For 14 crystals of two elements, we calculated density and volume per atom with PBE as implemented in VASP, and the results are collected below.

<table>
<tr><th>crystal</th><th>structure</th><th>density (g/cm³)</th><th>volume per atom (Å³)</th></tr>
<tr><td>MoC2</td><td>P6/mmm</td><td>5.8</td><td>11.5</td></tr>
<tr><td>CuMo7</td><td>Cmmm</td><td>9.9</td><td>15.4</td></tr>
<tr><td>SnH</td><td>P4/nmm</td><td>6.0</td><td>16.4</td></tr>
<tr><td>Hf2Ge3</td><td>P-3m1</td><td>9.0</td><td>21.2</td></tr>
<tr><td>Nb3As2</td><td>Pm-3m</td><td>6.6</td><td>21.5</td></tr>
<tr><td>Pt3I2</td><td>P-3m1</td><td>12.7</td><td>22.0</td></tr>
<tr><td>SiAs3</td><td>F-43m</td><td>4.7</td><td>22.4</td></tr>
<tr><td>MgSe</td><td>P1</td><td>3.2</td><td>26.9</td></tr>
<tr><td>MoBr3</td><td>R-3</td><td>5.1</td><td>27.4</td></tr>
<tr><td>Cd4Se</td><td>P4/mmm</td><td>6.1</td><td>28.7</td></tr>
<tr><td>Na3Te4</td><td>P4/mmm</td><td>4.6</td><td>30.0</td></tr>
<tr><td>CsMg3</td><td>Pmm2</td><td>2.3</td><td>37.9</td></tr>
<tr><td>Sr2Ga</td><td>CdI2 type</td><td>3.3</td><td>41.2</td></tr>
<tr><td>ZrCl5</td><td>P-43m</td><td>1.5</td><td>49.0</td></tr>
</table>

If you compare crystals two at a time, the one with the larger volume per atom mostly has the lower density. The tendency does not hold for Pt3I2 and MoC2. The volume per atom is 22.0 Å³ for Pt3I2 and 11.5 Å³ for MoC2, while the density is 12.7 g/cm³ and 5.8 g/cm³ respectively, so the density of Pt3I2 is higher. Density depends on both mass and volume. For Pt3I2 the larger volume per atom is outweighed by heavier atoms, 167.8 u on average compared with 40.0 u for MoC2, so Pt3I2 ends up denser. Averaged over the 3 crystals that contain molybdenum, the volume per atom is 18.1 Å³, compared with 28.8 Å³ for the rest.